Values of volume per atom and band gap in crystals that contain thallium

Calculated volume per atom and band gap (method MS2, code VASP) are tabulated for 10 crystals that contain thallium.

| crystal | volume per atom (Å³) | band gap (eV) |
|---|---|---|
| TlPd3 (I4/mmm) | 16.171 | 0.0 |
| Mg2AlTl (F-43m) | 22.067 | 0.0 |
| Mg2TlCd (F-43m) | 22.933 | 0.0 |
| Tl4As3 (R-3m) | 25.265 | 0.0 |
| Sc3TlB (Pm-3m) | 20.509 | 0.0 |
| Tl3AsSe3 (R3m) | 28.750 | 0.6 |
| Y2Tl2S3O (Pm) | 24.336 | 1.5 |
| Tl3I2Br (P-6m2) | 40.489 | 2.0 |
| Tl2SnCl6 (Fm-3m) | 27.787 | 3.0 |
| KTlBr2 (P-3m1) | 36.660 | 3.6 |

Tl3I2Br has the largest volume per atom in the table (40.489 Å³), and TlPd3 has the smallest volume per atom (16.171 Å³). Crystals with a larger volume per atom tend to have a larger band gap as well. Tl4As3 and Y2Tl2S3O do not follow this: Tl4As3 has the larger volume per atom (25.265 Å³ against 24.336 Å³), but its band gap is smaller (0.0 eV against 1.5 eV).